For 8 films that contain aluminium, the band gap and ionisation energy were obtained from r2SCAN+D4 calculations carried out in VASP, and the results are compiled below. The geometries used here were obtained from an earlier relaxation with PBEsol.

```
crystal,crystal structure,film,band gap (eV),ionisation energy (eV)
InAlSb2(11-20),P3m1,8.9 Å,1.2,5.110
Al2GaInN4(010),Cm,8.1 Å,1.8,5.662
Al3InN4(11-20),P3m1,8.0 Å,1.8,5.498
LiAlO2(11-20),R-3m,4.2 Å,3.1,5.472
AlGa4Sb5(11-20),R3m,8.7 Å,0.8,4.775
Al2AsP(11-20),R3m,7.9 Å,1.6,5.845
Al4C3(11-20),R-3m,8.3 Å,1.2,4.907
Al2O3(001),C2/m,5.5 Å,3.8,6.897
```

- The highest ionisation energy is found for Al2O3(001) (6.897 eV), the lowest for AlGa4Sb5(11-20) (4.775 eV).
- A broad positive correlation between band gap and ionisation energy is observed, with a larger band gap mostly going together with a higher ionisation energy.
- This tendency is not followed by LiAlO2(11-20) and Al2AsP(11-20). Although the band gap of LiAlO2(11-20) is larger (3.1 eV against 1.6 eV), its ionisation energy of 5.472 eV is lower than the 5.845 eV of Al2AsP(11-20).